This table holds lattice parameter a, minimum direct gap and density for 7 crystals with the cubic perovskite structure. The values come from r2SCAN+D3(BJ) calculations run in VASP 6.6.1. The mean atomic mass is not a result of the calculations. It follows directly from the formula.

| crystal | a (Å) | mean atomic mass (u) | minimum direct gap (eV) | density (g/cm³) |
|---|---|---|---|---|
| LaAlO3 | 3.772 | 43 | 4.1 | 6.6 |
| CsPbF3 | 4.816 | 79 | 3.1 | 5.9 |
| CsCdF3 | 4.473 | 60 | 5.3 | 5.6 |
| CsPbI3 | 6.294 | 144 | 1.6 | 4.8 |
| CsPbBr3 | 5.895 | 116 | 2.0 | 4.7 |
| CsPbCl3 | 5.630 | 89 | 2.4 | 4.2 |
| RbPbCl3 | 5.603 | 80 | 2.3 | 3.8 |

In most pairs, the crystal with the larger minimum direct gap has the smaller lattice parameter a. An exception appears with CsCdF3 (minimum direct gap 5.3 eV, lattice parameter a 4.473 Å) and LaAlO3 (minimum direct gap 4.1 eV, lattice parameter a 3.772 Å): the crystal with the larger minimum direct gap, CsCdF3, has the larger lattice parameter a. Of all entries, CsCdF3 has the largest minimum direct gap (5.3 eV) and CsPbI3 the smallest minimum direct gap (1.6 eV).